Table of crystals of space group Pnnm with mean nearest-neighbour distance, maximum zone-centre phonon frequency without LO shift, bulk modulus and Young's modulus

Here are 8 crystals of space group Pnnm with their mean nearest-neighbour distance, maximum zone-centre phonon frequency without LO shift, bulk modulus and Young's modulus. These values come from PET-OMat-S calculations run in UPET 0.3.1.

```
crystal  mean nearest-neighbour distance (Å)  max. phonon at Γ, no LO shift (cm⁻¹)  bulk modulus (GPa)  Young's modulus (GPa)
FeHSe2                                1.8827                                 961.6                 109                 170.59
CoCuGe2                               2.4407                                 305.8                 126                 107.51
CuPtSn2                               2.6599                                 234.1                 108                  93.55
CuPtGe2                               2.5380                                 259.0                 125                  92.32
NiAg3                                 2.7280                                 201.8                 107                  90.27
IrTe2                                 2.6905                                 190.7                  97                  90.23
NiCuGe2                               2.4610                                 298.7                 119                  77.37
CrGeTe2                               2.8706                                 181.5                  47                  52.22
```

On the whole, maximum zone-centre phonon frequency without LO shift and mean nearest-neighbour distance move in opposite directions here. Where the maximum zone-centre phonon frequency without LO shift is higher, the mean nearest-neighbour distance is usually smaller. For NiAg3 and IrTe2, the maximum zone-centre phonon frequency without LO shift is 201.8 cm⁻¹ and 190.7 cm⁻¹, and the mean nearest-neighbour distance is 2.7280 Å and 2.6905 Å. Here the crystal with the higher maximum zone-centre phonon frequency without LO shift has the larger mean nearest-neighbour distance, against the tendency. If you sort by maximum zone-centre phonon frequency without LO shift, FeHSe2 comes out on top with 961.6 cm⁻¹ and CrGeTe2 at the bottom with 181.5 cm⁻¹.